Films with (010) faces: band gap, electron affinity and ionisation energy

Calculations with LDA in GPAW gave the band gap, electron affinity and ionisation energy of 13 films with (010) faces, which are listed in the table. The crystal structures had been relaxed with r2SCAN before these calculations.

```
crystal             crystal structure              film  band gap (eV)  electron affinity (eV)  ionisation energy (eV)
PbF2(010)                        Pnma             3.9 Å           4.66                     2.2                    6.84
ZrHfO4(010)                      Pmmn             7.1 Å           3.32                     3.0                    6.33
Al2Se3(010)                        Cc            10.0 Å           1.68                     4.4                    6.13
Al3Ga2P5(010)                      Cm             3.9 Å           2.09                     4.0                    6.07
NaHS(010)                      P2_1/m             9.0 Å           2.95                     2.7                    5.63
CaC2(010)                        C2/c             8.2 Å           2.02                     3.6                    5.59
OsP2(010)                        Pnnm            11.8 Å           0.53                     5.0                    5.58
Al2GaAsP2(010)                   Imm2             9.8 Å           0.83                     4.7                    5.57
Al2GaAs2P(010)                   Imm2            11.9 Å           1.05                     4.4                    5.44
Li3AlGa2Se3S3(010)                 Cm             5.5 Å           1.49                     3.8                    5.25
Ge2Sb2Te5(010)                     Cm            12.0 Å           0.50                     4.3                    4.82
Al2InSb3(010)                    Imm2            13.3 Å           0.65                     4.1                    4.75
Si4GeSn(010)                     Imm2  12.0 Å, H-capped           0.49                     3.6                    4.14
```

A higher ionisation energy tended to go with a larger band gap in this table. An example that did not follow was OsP2(010) against Li3AlGa2Se3S3(010). The ionisation energy was 5.58 eV for OsP2(010) and 5.25 eV for Li3AlGa2Se3S3(010), yet the band gap of OsP2(010) (0.53 eV) was smaller than that of Li3AlGa2Se3S3(010) (1.49 eV). Another exception was found for Al2Se3(010), which had a higher ionisation energy than NaHS(010) (6.13 eV and 5.63 eV) but a band gap that was smaller (1.68 eV and 2.95 eV). Of all entries, PbF2(010) had the largest band gap, at 4.66 eV, and Si4GeSn(010) the smallest, at 0.49 eV. A close match in ionisation energy (5.63 eV for NaHS(010), 5.58 eV for OsP2(010)) did not carry over to the band gap, which was 2.95 eV and 0.53 eV respectively.